### The lattice parameter a and band gap of crystals of space group R-3m that contain selenium

We calculate the lattice parameter a and band gap of 8 crystals of space group R-3m that contain selenium with PBE, using SIESTA, and collect the values in the table below.

| crystal | a (Å) | band gap (eV) |
|---|---|---|
| Hg2TeSe | 4.2016 | 0.0 |
| LiInSe2 | 3.9819 | 0.8 |
| Zn2TeSe | 3.9227 | 0.0 |
| Cd2TeSe | 4.1850 | 0.0 |
| Ag2PSe | 3.9444 | 0.0 |
| GeSnSe2 | 4.1734 | 0.0 |
| Sn5Se3S2 | 4.2554 | 0.0 |
| MnCdSe2 | 3.9306 | 0.0 |

The lattice parameter a is largest for Sn5Se3S2, at 4.2554 Å, and smallest for Zn2TeSe, at 3.9227 Å. We find no clear connection between the lattice parameter a and the band gap of these crystals. The series Zn2TeSe 3.9227 Å, Cd2TeSe 4.1850 Å, Hg2TeSe 4.2016 Å differs only in one element, taken from successive rows of one group, and the lattice parameter a rises throughout.